The table below lists the density of states near the Fermi level and work function of 9 films with (001) faces, all calculated with LDA in CP2K. Before these calculations, the structures had already been relaxed with r2SCAN.

| crystal | crystal structure | film | DOS within 0.2 eV of the Fermi level (states/eV per atom) | work function (eV) |
|---|---|---|---|---|
| Y(001) | fcc | 19.9 Å | 1.921 | 2.92 |
| Zr2Cu(001) | I4/mmm | 22.1 Å | 1.114 | 4.26 |
| CaBi2(001) | Cmcm | 11.3 Å | 0.641 | 4.13 |
| CaAg(001) | Cmcm | 9.1 Å | 0.571 | 3.34 |
| Ni2SiGe(001) | P2_1/m | 5.7 Å | 0.545 | 4.31 |
| TiAl2(001) | I4_1/amd | 6.0 Å | 0.435 | 4.38 |
| NiSi(001) | P2_13 | 6.7 Å | 0.375 | 4.78 |
| LaC2(001) | I4/mmm | 16.3 Å | 0.349 | 4.33 |
| ScAs(001) | rock salt | 8.1 Å | 0.133 | 4.41 |

- There is a tendency in the table: a higher density of states near the Fermi level mostly comes with a smaller work function.
- An example that breaks the trend is Zr2Cu(001), which has a higher density of states near the Fermi level than CaAg(001) (1.114 states/eV per atom and 0.571 states/eV per atom) but a work function that is larger (4.26 eV and 3.34 eV).
- Among these crystals, ScAs(001) has the lowest density of states near the Fermi level, 0.133 states/eV per atom, while Y(001) has the highest density of states near the Fermi level, 1.921 states/eV per atom.